The table below contains 12 crystals of four elements. For each of them it gives the effective hole mass and minimum direct gap, which were calculated with PBE using GPAW.

```
crystal             hole mass (mₑ)  minimum direct gap (eV)
ZnSnTeSe (R3m)               0.467                    0.446
NaCaIn3P4 (P-43m)            0.211                    0.519
Al3GaSb2As2 (Fmm2)           0.134                    0.528
Sc2Sb2Te5Se (Pm)             0.510                    0.916
Al3InB2N6 (P3m1)             0.731                    1.021
CdPbTeSe (Pmm2)              0.563                    1.313
HfSi2GeO8 (Pmmm)             1.807                    1.618
BaSc2HfO6 (P4/mmm)           1.028                    1.624
Ba2Ti2SO5 (Pmm2)             1.046                    1.784
CsSnI2Cl (Pmmm)              0.392                    1.801
Si4GePbN8 (I-4)              1.484                    1.899
ScAl2BiO6 (R3)               1.756                    3.077
```

As a general tendency, the effective hole mass is larger where the minimum direct gap is larger. Not every pair follows the trend. CsSnI2Cl, whose minimum direct gap is larger than that of Al3InB2N6 (1.801 eV versus 1.021 eV), has an effective hole mass of 0.392 mₑ, which is smaller than the 0.731 mₑ found for Al3InB2N6. The 4 crystals that contain oxygen have a mean minimum direct gap of 2.026 eV, and the others one of 1.055 eV. Of all crystals in the table, ScAl2BiO6 has the largest minimum direct gap (3.077 eV) and ZnSnTeSe the smallest (0.446 eV). Although HfSi2GeO8 and BaSc2HfO6 are almost equal in minimum direct gap (1.618 eV against 1.624 eV), the effective hole mass of HfSi2GeO8 is 1.807 mₑ and that of BaSc2HfO6 is 1.028 mₑ. These results do not tell whether every crystal listed can actually be made. Some are known only from calculations.